Results for crystals of space group Cmc2_1 that contain oxygen: lattice parameter c, density and volume per atom

Each row is one of 12 crystals of space group Cmc2_1 that contain oxygen. The columns hold the lattice parameter c, density and volume per atom. We calculated them in UPET 0.3.1 with PET-OMAD-S.

| crystal | c (Å) | density (g/cm³) | volume per atom (Å³) |
|---|---|---|---|
| Li2SiO3 | 4.673 | 2.54 | 9.81 |
| Cu2SiO3 | 5.018 | 4.76 | 11.82 |
| Si2N2O | 4.868 | 2.77 | 12.00 |
| Na2SiO3 | 4.825 | 2.61 | 12.96 |
| Al2O3 | 4.944 | 2.54 | 13.33 |
| Sr2Nb2O7 | 5.695 | 5.21 | 13.71 |
| Ge2N2O | 5.124 | 4.55 | 13.82 |
| LaTaO4 | 5.625 | 7.53 | 14.10 |
| Ga2O3 | 5.087 | 4.32 | 14.40 |
| Ti2N2O | 5.379 | 2.86 | 16.23 |
| Si2P2O | 5.830 | 2.45 | 18.15 |
| Si2As2O | 6.015 | 3.76 | 19.63 |

Si2As2O has the largest lattice parameter c in the table, at 6.015 Å. Li2SiO3 has the smallest lattice parameter c, at 4.673 Å. Compare the lattice parameter c with the volume per atom. On the whole, a larger lattice parameter c comes with a larger volume per atom. Compare Sr2Nb2O7 with Ga2O3. The lattice parameter c is 5.695 Å for Sr2Nb2O7 and 5.087 Å for Ga2O3. By the tendency, you would expect the opposite of what we find: the volume per atom of Sr2Nb2O7 is smaller, 13.71 Å³ against 14.40 Å³.